## Crystals that contain gadolinium, calculated Fermi velocity and maximum atomic spin moment

For 15 crystals that contain gadolinium, the Fermi velocity and maximum atomic spin moment were computed at the PBE level in FLEUR and are listed here. We did not relax the structures again. They had been relaxed earlier with PBEsol.

\begin{tabular}{lrrr}
\hline
crystal & structure & mean Fermi velocity (×10⁵ m/s) & max. spin moment of an atom (μB) \\
\hline
LiGd & CsCl type & 2.7 & 7.22 \\
GdCd & CsCl type & 3.1 & 7.17 \\
GdMg & CsCl type & 2.9 & 7.15 \\
GdGa & Cmcm & 3.0 & 7.11 \\
Gd2SiGe & Amm2 & 3.3 & 7.06 \\
GdGa & R-3m & 4.7 & 7.01 \\
GdGa & CsCl type & 4.2 & 6.99 \\
GdBi & rock salt & 4.3 & 6.94 \\
GdPt3 & Cu3Au type & 4.2 & 6.94 \\
GdC & rock salt & 4.1 & 6.92 \\
Gd2PSe & R-3m & 4.2 & 6.91 \\
GdS & rock salt & 4.6 & 6.88 \\
Gd2SeS & R-3m & 3.0 & 6.87 \\
Gd2TeSe & R-3m & 2.1 & 6.86 \\
GdScTe2 & R-3m & 3.0 & 6.84 \\
\hline
\end{tabular}

At the top of the range for maximum atomic spin moment was LiGd with 7.22 μB. At the bottom was GdScTe2 with 6.84 μB. In this table, the Fermi velocity and the maximum atomic spin moment showed no clear relation to each other. The 3 crystals that contain selenium had a mean maximum atomic spin moment of 6.88 μB, the others one of 7.02 μB.